# Calculated band gap, electron affinity, surface energy and mean nearest-neighbour distance of films that contain sulfur

Here we present band gap, electron affinity, surface energy and mean nearest-neighbour distance for 18 films that contain sulfur, all calculated with r2SCAN in the unnamed plane-wave code.

| crystal | crystal structure | film | band gap (eV) | electron affinity (eV) | surface energy (J/m²) | mean nearest-neighbour distance (Å) |
|---|---|---|---|---|---|---|
| Ca2SF2(10-11) | P-3m1 | 9.0 Å | 1.48 | 0.893 | 1.31 | 2.303 |
| Li2S(110) | antifluorite | 4.0 Å | 3.94 | 1.492 | 0.54 | 2.369 |
| NaLuSeS(100) | I4_1md | 11.2 Å | 2.64 | 2.695 | 0.40 | 2.693 |
| MgCd4Te4S(010) | Cm | 6.9 Å | 2.13 | 3.580 | 0.33 | 2.666 |
| ZnHg2TeS2(100) | Imm2 | 4.3 Å | 1.93 | 3.764 | 0.18 | 2.389 |
| Pb7SeS6(100) | C2/m | 8.6 Å | 0.96 | 3.825 | 0.42 | 2.726 |
| BeAg2SnS4(100) | I-4 | 11.3 Å | 1.72 | 3.961 | 0.78 | 2.222 |
| Cd4TeS3(11-20) | R-3m | 3.9 Å | 1.43 | 4.026 | 0.40 | 2.522 |
| NaCrS2(11-20) | R-3m | 8.8 Å | 0.49 | 4.050 | 0.97 | 2.461 |
| RuS2(001) | Pa-3 | 8.4 Å | 1.08 | 4.052 | 1.27 | 2.212 |
| CuAsS(100) | Pnma | 11.3 Å | 0.31 | 4.124 | 0.46 | 2.247 |
| CdS(10-10) | wurtzite | 10.7 Å | 1.87 | 4.316 | 0.42 | 2.485 |
| Cu2GeSe2S(100) | Cmc2_1 | 17.3 Å | 0.54 | 4.381 | 0.21 | 2.286 |
| Cu2GeTeS2(100) | Imm2 | 7.8 Å | 0.53 | 4.576 | 0.37 | 2.280 |
| ZnHgS2(10-10) | P6_3mc | 10.2 Å | 1.04 | 4.661 | 0.35 | 2.342 |
| CuSbS2(100) | Pnma | 6.0 Å | 0.29 | 4.769 | 0.47 | 2.361 |
| PbSbS2Br(100) | C2/m | 6.8 Å | 0.58 | 4.770 | 0.27 | 2.636 |
| In2S3(11-20) | R-3c | 6.6 Å | 1.21 | 5.172 | 0.51 | 2.505 |

The band gap and the electron affinity broadly move in opposite directions: where the band gap is larger, the electron affinity is mostly smaller. Compare In2S3(11-20) and NaCrS2(11-20): the band gap is larger for In2S3(11-20) (1.21 eV against 0.49 eV), while the electron affinity of In2S3(11-20) is larger (5.172 eV against 4.050 eV). We see the same departure for CdS(10-10) compared with Pb7SeS6(100). The band gap is larger for CdS(10-10) (1.87 eV against 0.96 eV), yet the electron affinity is larger for CdS(10-10) (4.316 eV against 3.825 eV). At the two ends of the band gap range sit Li2S(110), with 3.94 eV, and CuSbS2(100), with 0.29 eV. On average, the band gap is 0.42 eV for the 4 crystals that contain copper and 1.61 eV for the others.